Computed minimum direct gaps for crystals that contain aluminium

Listed below are the minimum direct gaps of 10 crystals that contain aluminium, as calculated with PBE in VASP. Prior to these calculations, the structures were relaxed with PBEsol. Unlike the other quantities, the mean atomic mass was not calculated but derived from the formula.

```
crystal       structure  minimum direct gap (eV)  mean atomic mass (u)
AlN         zinc blende                    4.077                  20.5
MgAlPO5          P2_1/c                    5.255                  20.3
Y2Al5GaN8        P4/mmm                    1.848                  30.9
AlGa7As8          P-4m2                    0.654                  69.7
GaAlN2             R-3m                    2.837                  31.2
AlInAsP             R3m                    0.822                  61.9
Al2BAs3           I-4m2                    0.865                  48.3
YAl3Ga2N6          P3m1                    1.169                  32.8
Al5In3N8             Pm                    1.644                  37.0
AlGa4As3P2        I-4m2                    1.268                  59.3
```

Values of the minimum direct gap range from 0.654 eV for AlGa7As8 to 5.255 eV for MgAlPO5. An inverse relation between mean atomic mass and minimum direct gap is seen: the crystals with a higher mean atomic mass mostly show a smaller minimum direct gap. An exception to this tendency is provided by GaAlN2 and Y2Al5GaN8: GaAlN2 has the higher mean atomic mass of the two (31.2 u against 30.9 u), yet its minimum direct gap (2.837 eV) is larger than that of Y2Al5GaN8 (1.848 eV). The 4 crystals that contain arsenic have a mean minimum direct gap of 0.902 eV, compared with 2.805 eV for the remaining crystals.